Table of mean nearest-neighbour distance and surface energy for films that contain antimony

The following table contains calculated values: the mean nearest-neighbour distance and surface energy of 17 films that contain antimony, obtained with PET-OMAD-S+D3(BJ) in UPET 0.3.1.

```
crystal	crystal structure	film	mean nearest-neighbour distance (Å)	surface energy (J/m²)
Bi3SbTe4Se2(010)	Cm	8.6 Å	2.80	0.764
CdSb(010)	Pbca	8.2 Å	2.76	0.710
Sb4Te3Se3(010)	C2/m	6.2 Å	2.75	0.758
AlSb(110)	zinc blende	6.5 Å	2.64	0.856
In5SbAs4(11-20)	R3m	6.6 Å	2.64	0.742
AlGa2Sb3(100)	I-4m2	6.6 Å	2.63	0.806
GaAlSb2(11-20)	R3m	10.9 Å	2.62	0.824
AlGa4Sb5(11-20)	R3m	4.3 Å	2.60	0.711
IrSbTe(100)	Pca2_1	12.8 Å	2.58	1.709
GaInSbAs(11-20)	P3m1	10.7 Å	2.52	0.727
Al2Ga4Sb3As3(010)	Cm	6.3 Å	2.49	0.849
Al4SbAs3(010)	Cm	4.1 Å	2.43	0.860
Al3Sb2P(100)	Imm2	4.2 Å	2.41	0.829
Al3SbAsP(010)	Cm	8.2 Å	2.40	1.005
Al4SbAsP2(010)	Cm	10.1 Å	2.38	1.016
Ga2BSbAs2(11-20)	P3m1	7.8 Å	2.26	1.007
B3SbAs2(11-20)	P3m1	3.5 Å	2.02	1.441
```

A tendency can be seen in the table: a larger mean nearest-neighbour distance mostly comes with a lower surface energy. AlSb(110) and GaInSbAs(11-20) form an exception: with mean nearest-neighbour distance values of 2.64 Å and 2.52 Å, the surface energy of AlSb(110) (0.856 J/m²) is higher than that of GaInSbAs(11-20) (0.727 J/m²). Likewise, Bi3SbTe4Se2(010) has a larger mean nearest-neighbour distance than AlGa4Sb5(11-20), 2.80 Å as opposed to 2.60 Å, but its surface energy of 0.764 J/m² is higher than that of AlGa4Sb5(11-20), which is 0.711 J/m². Although the mean nearest-neighbour distance is almost equal for AlGa4Sb5(11-20) (2.60 Å) and IrSbTe(100) (2.58 Å), the surface energy differs markedly, at 0.711 J/m² against 1.709 J/m². The surface energy is highest for IrSbTe(100), at 1.709 J/m², and lowest for CdSb(010), at 0.710 J/m².